## Crystals that contain magnesium: density, product of resistivity and mean free path and volume per atom

We report the density, product of resistivity and mean free path and volume per atom of 11 crystals that contain magnesium. The values were obtained from r2SCAN calculations in the unnamed plane-wave code. Unlike the other columns, the mean atomic mass was not calculated but taken from the formula.

```
crystal,structure,density (g/cm³),mean atomic mass (u),resistivity × mean free path (×10⁻¹⁶ Ω m²),volume per atom (Å³)
MgRh,CsCl type,7.2,63.61,7.720,14.8
MgPd,CsCl type,6.9,65.36,8.056,15.7
MgAg3,Cu3Au type,8.3,86.98,8.594,17.5
LiMg,P4/mmm,1.3,15.62,9.822,20.2
MgZn2Cu,P4/mmm,6.2,54.65,10.125,14.6
MgTaPt2,P4/mmm,15.6,148.85,11.998,15.8
MgTiPt2,P4/mmm,12.4,115.58,13.892,15.5
Ba3MgO,Pm-3m,4.3,90.46,21.263,35.0
Y3Mg2In,P-3m1,4.4,71.69,22.074,27.0
SrMg2InSn,I4mm,4.4,73.95,26.762,27.9
MgZr3,I4/mmm,5.5,74.49,29.752,22.5
```

Across the table, the product of resistivity and mean free path spans from 7.720 ×10⁻¹⁶ Ω m² for MgRh up to 29.752 ×10⁻¹⁶ Ω m² for MgZr3. There is a tendency for the product of resistivity and mean free path to be larger where the volume per atom is larger. MgPd and MgZn2Cu run against this tendency. MgPd has the larger volume per atom of the two (15.7 Å³ against 14.6 Å³), yet its product of resistivity and mean free path is smaller (8.056 ×10⁻¹⁶ Ω m² against 10.125 ×10⁻¹⁶ Ω m²).